# Table of formation energy and density for crystals that contain silicon

The table covers 7 crystals that contain silicon. Its columns give the formation energy and density. Every value comes from a calculation with PBEsol in VASP.

| crystal | structure | formation energy (eV/atom) | density (g/cm³) |
|---|---|---|---|
| Si6Ge2Sn3C | P3 | 0.1908 | 4.411 |
| NbSi5Ge3C3 | P3m1 | 0.1402 | 4.677 |
| SiGe2Sn | Pmm2 | 0.0785 | 4.890 |
| AgSi3 | P6_3/mmc | 0.4643 | 5.098 |
| Si2Bi3PO14 | P1 | -1.5285 | 6.058 |
| Ni2OsSi | Heusler | 0.0614 | 11.920 |
| HfReSi | P-62m | -0.8315 | 14.072 |

The formation energy tends to fall as the density rises. It is mostly lower where the density is higher. AgSi3 is an exception. Its density is higher than that of NbSi5Ge3C3, 5.098 g/cm³ against 4.677 g/cm³. Yet its formation energy is higher, 0.4643 eV/atom against 0.1402 eV/atom. In formation energy, AgSi3 leads the table with 0.4643 eV/atom. Si2Bi3PO14 comes last with -1.5285 eV/atom. Split the table in two. The 3 crystals that contain germanium average 0.1365 eV/atom in formation energy. The others average -0.4586 eV/atom.